We calculated the formation energies of 9 crystals that contain germanium with r2SCAN+rVV10, using VASP. The results are shown in the table below. The mean atomic mass is given for reference. It follows from the formula and is not something the calculations produce.

```
crystal             formation energy (eV/atom)  mean atomic mass (u)
Ga2GeSb2Te7 (P3m1)                      -0.139                 112.4
ScGa3GeTe7 (P3m1)                       -0.423                 101.7
GeSn2Se3S3 (Cm)                         -0.394                  71.5
SiGeSn2 (P-4m2)                          0.096                  84.5
Ga2Ge2S5 (P-3m1)                        -0.488                  49.4
GeSeS (P3m1)                            -0.238                  61.2
Ga2GeSb2S7 (P3m1)                       -0.440                  56.7
HgGeS (P3m1)                            -0.156                 101.8
Ga2GeSb2Se7 (P3m1)                      -0.349                  84.0
```

- The formation energy spans a range from -0.488 eV/atom for Ga2Ge2S5 up to 0.096 eV/atom for SiGeSn2. These are the lowest and highest values in the table.
- As a rule, crystals with a higher mean atomic mass also have a higher formation energy, though the rule does not hold in every case.
- We can see an exception when we compare ScGa3GeTe7 with GeSeS. ScGa3GeTe7 has the higher mean atomic mass (101.7 u against 61.2 u), and yet its formation energy of -0.423 eV/atom is lower than the -0.238 eV/atom of GeSeS.
- A simple series shows a clear trend. In Ga2GeSb2S7 -0.440 eV/atom, Ga2GeSb2Se7 -0.349 eV/atom, Ga2GeSb2Te7 -0.139 eV/atom, one element is replaced by the next one down its group, and each replacement raises the formation energy.
- Looking only at the mean atomic mass, we could hardly tell ScGa3GeTe7 (101.7 u) from HgGeS (101.8 u). Their formation energy, however, is clearly different, with -0.423 eV/atom for ScGa3GeTe7 and -0.156 eV/atom for HgGeS.
- We can split the table into two groups. The 5 crystals that contain gallium have an average formation energy of -0.368 eV/atom, and the other crystals average -0.173 eV/atom.